# Change in volume per atom, distance to the site's neighbours and density of states near the Fermi level of point defects in crystals that contain germanium

This table contains calculated values of the change in volume per atom, distance to the site's neighbours and density of states near the Fermi level for 9 point defects in crystals that contain germanium. The calculations were made with PBEsol in VASP 6.6.1.

```
crystal     crystal structure                                              defect  change in volume (%)  mean distance to neighbours (Å)  DOS within 0.4 eV of the Fermi level (states/eV per atom)
SiGeSn                  P-3m1                          Ga-doped, cell of 24 atoms                 0.275                            2.476                                                      0.131
Si7Ge                      R3                          Sb-doped, cell of 32 atoms                 1.294                            2.608                                                      0.193
WMoSi3Ge                 P4mm  16.7% In, +0.75% biaxial strain in the (001) plane                 3.572                            2.729                                                      0.274
Ti3GeC2              P6_3/mmc                                            16.7% Zr                 4.201                            2.208                                                      0.299
Ge3Sn                   P-4m2                                            16.7% Al                 0.564                            2.505                                                      0.341
GeSnSb2                   R3m                                            6.25% Se                −0.687                            2.744                                                      0.345
TiGe2                    Fddd                                            12.5% Ta                 0.199                            2.779                                                      0.347
Ti3TaSi3Ge               Pmm2   8.33% Zr, −1.2% biaxial strain in the (001) plane                 0.716                            2.825                                                      0.576
Nb3Ge                   Pm-3n                                            12.5% Ga                 0.161                            2.871                                                      1.101
```

The highest density of states near the Fermi level in the table is found for Nb3Ge with 12.5% Ga (1.101 states/eV per atom), the lowest for Ga-doped SiGeSn (0.131 states/eV per atom). Crystals with a larger distance to the site's neighbours tend to have a higher density of states near the Fermi level as well. An exception is Sb-doped Si7Ge: its distance to the site's neighbours is larger than that of Ti3GeC2 with 16.7% Zr (2.608 Å against 2.208 Å), yet its density of states near the Fermi level is lower (0.193 states/eV per atom against 0.299 states/eV per atom). The tendency is likewise not followed by WMoSi3Ge with 16.7% In when compared with Ge3Sn with 16.7% Al. With 2.729 Å against 2.505 Å, the distance to the site's neighbours of WMoSi3Ge with 16.7% In is larger, while its density of states near the Fermi level of 0.274 states/eV per atom is lower than the density of states near the Fermi level of 0.341 states/eV per atom found for Ge3Sn with 16.7% Al.